**Results for crystals that contain fluorine: minimum direct gap, mean nearest-neighbour distance and maximum zone-centre phonon frequency without LO shift**

The table lists the minimum direct gap, mean nearest-neighbour distance and maximum zone-centre phonon frequency without LO shift of 12 crystals that contain fluorine, calculated with PBEsol in Quantum ESPRESSO 7.5. The column for mean atomic mass was derived from the chemical formula, not calculated.

```json
[
  {"crystal": "CaF2 (Pmc2_1)", "mean atomic mass (u)": 26.0, "minimum direct gap (eV)": 6.72, "mean nearest-neighbour distance (Å)": 2.2494, "max. phonon at Γ, no LO shift (cm⁻¹)": 406.54},
  {"crystal": "KBe2BO3F2 (R-3c)", "mean atomic mass (u)": 17.1, "minimum direct gap (eV)": 6.22, "mean nearest-neighbour distance (Å)": 1.5934, "max. phonon at Γ, no LO shift (cm⁻¹)": 1301.39},
  {"crystal": "Li3OF (Pm-3m)", "mean atomic mass (u)": 11.2, "minimum direct gap (eV)": 5.48, "mean nearest-neighbour distance (Å)": 1.9752, "max. phonon at Γ, no LO shift (cm⁻¹)": 758.72},
  {"crystal": "LiZnF3 (cubic perovskite)", "mean atomic mass (u)": 25.9, "minimum direct gap (eV)": 5.44, "mean nearest-neighbour distance (Å)": 2.1478, "max. phonon at Γ, no LO shift (cm⁻¹)": 495.14},
  {"crystal": "Mg3CdF8 (C2/m)", "mean atomic mass (u)": 28.1, "minimum direct gap (eV)": 5.17, "mean nearest-neighbour distance (Å)": 2.0095, "max. phonon at Γ, no LO shift (cm⁻¹)": 498.13},
  {"crystal": "BaTiF6 (R-3m)", "mean atomic mass (u)": 37.4, "minimum direct gap (eV)": 4.66, "mean nearest-neighbour distance (Å)": 1.9840, "max. phonon at Γ, no LO shift (cm⁻¹)": 605.40},
  {"crystal": "MgCdF4 (Cmmm)", "mean atomic mass (u)": 35.5, "minimum direct gap (eV)": 4.28, "mean nearest-neighbour distance (Å)": 2.0393, "max. phonon at Γ, no LO shift (cm⁻¹)": 482.07},
  {"crystal": "Ca2OF2 (Cmmm)", "mean atomic mass (u)": 26.8, "minimum direct gap (eV)": 3.31, "mean nearest-neighbour distance (Å)": 2.2826, "max. phonon at Γ, no LO shift (cm⁻¹)": 579.54},
  {"crystal": "Cs2IF (P4/mbm)", "mean atomic mass (u)": 102.9, "minimum direct gap (eV)": 3.16, "mean nearest-neighbour distance (Å)": 3.1006, "max. phonon at Γ, no LO shift (cm⁻¹)": 190.34},
  {"crystal": "CdPtF6 (R-3)", "mean atomic mass (u)": 52.7, "minimum direct gap (eV)": 2.19, "mean nearest-neighbour distance (Å)": 1.9798, "max. phonon at Γ, no LO shift (cm⁻¹)": 601.38},
  {"crystal": "SrAgSF (P4/nmm)", "mean atomic mass (u)": 61.6, "minimum direct gap (eV)": 1.22, "mean nearest-neighbour distance (Å)": 2.5509, "max. phonon at Γ, no LO shift (cm⁻¹)": 310.26},
  {"crystal": "BaCdPF (P4/nmm)", "mean atomic mass (u)": 74.9, "minimum direct gap (eV)": 1.06, "mean nearest-neighbour distance (Å)": 2.6533, "max. phonon at Γ, no LO shift (cm⁻¹)": 291.12}
]
```

Crystals with a larger mean nearest-neighbour distance mostly had a lower maximum zone-centre phonon frequency without LO shift. One exception was Ca2OF2: its mean nearest-neighbour distance was larger than that of MgCdF4 (2.2826 Å against 2.0393 Å), yet its maximum zone-centre phonon frequency without LO shift was higher (579.54 cm⁻¹ against 482.07 cm⁻¹). At 1301.39 cm⁻¹, KBe2BO3F2 showed the highest maximum zone-centre phonon frequency without LO shift of the table. Cs2IF showed the lowest maximum zone-centre phonon frequency without LO shift, at 190.34 cm⁻¹.